For this exercise I calculated the density of states near the Fermi level, outward shift of the neighbours, maximum shift of a host atom and defect formation energy of 10 point defects in crystals that contain gold with PBE, running VASP, and collected the results in the table below.

```
crystal     crystal structure                                                                          defect  DOS within 0.4 eV of the Fermi level (states/eV per atom)  mean outward shift of neighbours (Å)  max. shift of a host atom (Å)  defect formation energy (eV)
AgAu                     R-3m                                             Au-on-Ag antisite, cell of 32 atoms                                                      0.282                                   0.0                          0.009                         -0.09
GaAuO2               P6_3/mmc                                             Ga-on-Au antisite, cell of 32 atoms                                                      0.047                                   0.0                          0.042                         -1.18
LiZn2Au               Heusler                                             Au-on-Li antisite, cell of 32 atoms                                                      0.271                                   0.0                          0.072                          0.81
AlAuPt10P2               Pmmm                                                     P vacancy, cell of 27 atoms                                                      0.660                                  -0.1                          0.085                          2.80
AlAu2                  I4/mmm                                                    Al vacancy, cell of 26 atoms                                                      0.290                                  -0.1                          0.089                          0.52
MnAlAu2               Heusler                                             Au-on-Al antisite, cell of 32 atoms                                                      0.417                                   0.1                          0.109                          0.73
Mg2Cu3Au                 R-3m  Au-on-Cu antisite, −0.75% biaxial strain in the (0001) plane, cell of 24 atoms                                                      0.380                                   0.0                          0.115                         -0.22
Zr4CoAu                  I422                                             Zr-on-Co antisite, cell of 24 atoms                                                      1.303                                   0.1                          0.151                          1.38
LuAu                CsCl type                                             Lu-on-Au antisite, cell of 32 atoms                                                      0.620                                   0.1                          0.242                          4.31
LuInAu2               Heusler                                             Lu-on-Au antisite, cell of 32 atoms                                                      0.390                                   0.2                          0.248                          1.00
```

The highest density of states near the Fermi level in the table belongs to the Zr-on-Co antisite in Zr4CoAu (1.303 states/eV per atom), the lowest to the Ga-on-Au antisite in GaAuO2 (0.047 states/eV per atom). Crystals with a higher density of states near the Fermi level mostly have a higher defect formation energy as well. There are exceptions, such as the Au-on-Cu antisite in Mg2Cu3Au and the Au-on-Li antisite in LiZn2Au: the Au-on-Cu antisite in Mg2Cu3Au has the higher density of states near the Fermi level (0.380 states/eV per atom against 0.271 states/eV per atom), yet its defect formation energy is lower (-0.22 eV against 0.81 eV). Another pair that breaks the pattern is the Zr-on-Co antisite in Zr4CoAu and the Lu-on-Au antisite in LuAu. Of the two, the Zr-on-Co antisite in Zr4CoAu has the higher density of states near the Fermi level (1.303 states/eV per atom against 0.620 states/eV per atom), but its defect formation energy of 1.38 eV is lower than the 4.31 eV found for the Lu-on-Au antisite in LuAu.